Calculated formation energy, band gap and mean nearest-neighbour distance for crystals that contain fluorine

We ran PBEsol+D3(BJ) calculations in SIESTA for 9 crystals that contain fluorine, and the table gives their formation energy, band gap and mean nearest-neighbour distance. Mean atomic masses are listed for reference. They follow from the formula alone.

```
crystal          structure  mean atomic mass (u)  formation energy (eV/atom)  band gap (eV)  mean nearest-neighbour distance (Å)
LaOF                  R-3m                  58.0                     -3.9980           4.29                               2.4382
KCdF3     cubic perovskite                  41.7                     -2.5450           3.05                               2.3618
CsInF3               Fm-3m                  60.9                     -2.6626           2.34                               2.3798
Cd3Br4F2            I4/mmm                  77.2                     -1.2790           1.96                               2.4105
RbCdCO3F             P-6m2                  39.6                     -1.8445           1.86                               1.7880
ZnHgF4                Cmmm                  57.0                     -1.9424           1.67                               2.0584
CsTlF3               Fm-3m                  78.9                     -2.4012           1.59                               2.4526
BaBiS2F             P4/nmm                  85.9                     -2.0001           0.73                               2.6222
AgAuF4              I4/mcm                  63.5                     -1.0454           0.50                               2.0527
```

In most pairs, the crystal with the larger mean nearest-neighbour distance also has the higher mean atomic mass. The tendency does not hold for LaOF and AgAuF4. The mean nearest-neighbour distance of LaOF is larger, at 2.4382 Å against 2.0527 Å, but its mean atomic mass is lower: 58.0 u against 63.5 u.

LaOF and CsTlF3 have nearly the same mean nearest-neighbour distance (2.4382 Å and 2.4526 Å) but clearly different mean atomic masses: 58.0 u and 78.9 u. Of all entries, BaBiS2F has the largest mean nearest-neighbour distance (2.6222 Å) and RbCdCO3F the smallest mean nearest-neighbour distance (1.7880 Å).